Effective electron mass, mean nearest-neighbour distance and band gap for a set of crystals that contain caesium

Each row of the table is one of 12 crystals that contain caesium, and the columns give its effective electron mass, mean nearest-neighbour distance and band gap. The numbers were calculated in VASP 6.6.1 with PBEsol.

```
crystal	electron mass (mₑ)	mean nearest-neighbour distance (Å)	band gap (eV)
Cs3Bi (Fm-3m)	0.12	3.981	0.4
Cs2Pb2Br5Cl (I4/mmm)	0.19	3.130	1.5
Cs2Ge2I3Cl3 (P-4m2)	0.10	2.959	0.3
CsKInAgCl6 (F-43m)	0.26	2.760	0.8
Cs2LiInCl6 (P4/mmm)	0.60	2.692	1.0
CsK5S6 (Amm2)	0.50	2.655	1.5
Cs4NaTa2AgS8 (F222)	2.00	2.638	2.4
CsInCl4 (P4_2/nmc)	0.60	2.563	3.8
CsCaH3 (cubic perovskite)	0.43	2.460	2.9
CsRbMg2F6 (P4/mmm)	0.45	2.215	7.0
CsNaSeO4 (P-3m1)	0.50	1.975	3.5
CsAsF6 (R-3)	0.93	1.932	5.4
```

The band gap and the mean nearest-neighbour distance mostly move in opposite directions: a larger band gap usually comes with a smaller mean nearest-neighbour distance. Cs2Pb2Br5Cl and CsKInAgCl6 go against this tendency. Cs2Pb2Br5Cl has the larger band gap of the two (1.5 eV against 0.8 eV), yet its mean nearest-neighbour distance (3.130 Å) is larger than that of CsKInAgCl6 (2.760 Å). The mean nearest-neighbour distance ranges from 1.932 Å for CsAsF6 to 3.981 Å for Cs3Bi.